Density of states near the Fermi level, change in volume per atom and distance to the site's neighbours of lanthanum-doped crystals

This table lists the density of states near the Fermi level, change in volume per atom and distance to the site's neighbours of 13 lanthanum-doped crystals. All values were calculated with HSE06 in the unnamed plane-wave code.

| crystal | crystal structure | defect | DOS within 0.4 eV of the Fermi level (states/eV per atom) | change in volume (%) | mean distance to neighbours (Å) |
|---|---|---|---|---|---|
| BaGa6Ir | P4/mmm | La-doped, cell of 32 atoms | 0.302 | -1.67 | 3.420 |
| Ba6NO3F2 | C2/m | La-doped, cell of 36 atoms | 0.213 | -1.33 | 2.578 |
| Ba2Nb5O9 | P4/mmm | La-doped, cell of 32 atoms | 0.136 | -0.65 | 2.849 |
| SrPt2Si | P6_222 | La-doped, cell of 36 atoms | 0.316 | -0.13 | 3.513 |
| CaNbPd6 | P4/mmm | La-doped, cell of 32 atoms | 0.166 | 0.88 | 2.935 |
| YSi2 | I4_1/amd | La-doped, cell of 30 atoms | 0.376 | 1.21 | 3.129 |
| YB4 | P4/mbm | La-doped, cell of 40 atoms | 0.097 | 1.33 | 2.845 |
| Ti | hcp | La-doped, cell of 36 atoms | 0.728 | 2.19 | 3.020 |
| YC2 | I4/mmm | La-doped, cell of 24 atoms | 0.227 | 2.86 | 2.716 |
| TiN | rock salt | La-doped, cell of 54 atoms | 0.292 | 3.55 | 2.329 |
| MoP | WC type | La-doped, cell of 36 atoms | 0.322 | 4.02 | 2.652 |
| MoN | P6_3mc | La-doped, cell of 32 atoms | 0.301 | 4.71 | 2.390 |
| WN | WC type | La-doped, cell of 36 atoms | 0.159 | 8.34 | 2.460 |

The distance to the site's neighbours ranges from 2.329 Å for La-doped TiN to 3.513 Å for La-doped SrPt2Si. The change in volume per atom and the distance to the site's neighbours mostly move in opposite directions: a larger change in volume per atom usually comes with a smaller distance to the site's neighbours.

La-doped Ti and La-doped Ba6NO3F2 go against this tendency. La-doped Ti has the larger change in volume per atom of the two (2.19 % against -1.33 %), yet its distance to the site's neighbours (3.020 Å) is larger than that of La-doped Ba6NO3F2 (2.578 Å). The 4 crystals that contain nitrogen have a mean distance to the site's neighbours of 2.439 Å. The others have a mean of 3.009 Å.